## Computed formation energy, density and mean nearest-neighbour distance for crystals that contain gallium

Below are the formation energy, density and mean nearest-neighbour distance of 8 crystals that contain gallium, obtained from PET-OMat-S calculations in UPET.

| crystal | structure | formation energy (eV/atom) | density (g/cm³) | mean nearest-neighbour distance (Å) |
|---|---|---|---|---|
| YGa5N6 | Cm | -0.61 | 5.6 | 1.9842 |
| GaInSb2 | Pmn2_1 | -0.11 | 5.4 | 2.7325 |
| Al3GaIn2N6 | P3m1 | -0.71 | 5.1 | 1.9487 |
| Al2GaInSbAs3 | Pm | -0.27 | 4.6 | 2.5558 |
| LiGaTe2 | R3m | -0.56 | 4.5 | 2.6259 |
| Al4GaAs5 | Imm2 | -0.45 | 3.9 | 2.4827 |
| AlGa2InP4 | Aem2 | -0.42 | 3.8 | 2.4078 |
| Al6GaBP8 | P1 | -0.50 | 2.6 | 2.2549 |

- Crystals with a higher formation energy tend to have a larger mean nearest-neighbour distance as well.
- One departure from this trend concerns AlGa2InP4 and LiGaTe2. Although the formation energy of AlGa2InP4 is higher (-0.42 eV/atom versus -0.56 eV/atom), its mean nearest-neighbour distance is smaller (2.4078 Å versus 2.6259 Å).
- The formation energy ranges from -0.71 eV/atom for Al3GaIn2N6 to -0.11 eV/atom for GaInSb2.